The table lists the band gap, work function, surface energy and mean nearest-neighbour distance of 14 films that contain zinc, calculated with r2SCAN in the unnamed code.

| crystal | crystal structure | film | band gap (eV) | work function (eV) | surface energy (J/m²) | mean nearest-neighbour distance (Å) |
|---|---|---|---|---|---|---|
| SrZn2Ag(110) | P4/mmm | 7.3 Å | 0.00 | 3.01 | 0.430 | 2.810 |
| Na6ZnSn2(010) | C2/m | 8.2 Å | 0.00 | 3.16 | 0.468 | 2.903 |
| Lu4Zn2CuIr(10-10) | R-3m | 5.5 Å | 0.00 | 3.43 | 1.478 | 2.770 |
| Mg3ZnIn2(010) | P-62m | 9.9 Å | 0.00 | 3.62 | 0.596 | 2.933 |
| CaZnNiP2(100) | I-4m2 | 7.7 Å | 0.00 | 3.63 | 0.868 | 2.389 |
| Zn3Ru(100) | I4/mmm | 7.4 Å | 0.00 | 4.29 | 1.829 | 2.538 |
| ZnCu(11-20) | R-3m | 5.3 Å | 0.00 | 4.29 | 1.387 | 2.463 |
| Zn2Ag(10-10) | P6_3/mmc | 13.1 Å | 0.00 | 4.32 | 1.008 | 2.588 |
| ZnGaCuIr(100) | I-4m2 | 5.7 Å | 0.00 | 4.64 | 1.635 | 2.548 |
| ZnGaAu(10-10) | P-62m | 12.5 Å | 0.00 | 4.67 | 0.904 | 2.639 |
| MgZn4O5(100) | C2/m | 8.7 Å | 0.00 | 4.91 | 2.255 | 1.976 |
| ZnCd3O4(010) | C2/m | 8.2 Å | 0.00 | 4.94 | 1.460 | 2.142 |
| MgZnO2(100) | Cmmm | 11.8 Å | 0.00 | 6.04 | 3.191 | 1.912 |
| Mn2ZnO6(10-10) | P-31m | 12.4 Å | 0.00 | 7.46 | 0.340 | 1.770 |

Among these crystals, the mean nearest-neighbour distance was largest for Mg3ZnIn2(010), with 2.933 Å, and smallest for Mn2ZnO6(10-10), with 1.770 Å. In general, a larger mean nearest-neighbour distance went together with a smaller work function, although not in every case. Against this tendency, the mean nearest-neighbour distance of ZnGaAu(10-10) (2.639 Å) exceeded that of CaZnNiP2(100) (2.389 Å), while the work function of ZnGaAu(10-10), at 4.67 eV, was larger than that of CaZnNiP2(100), at 3.63 eV.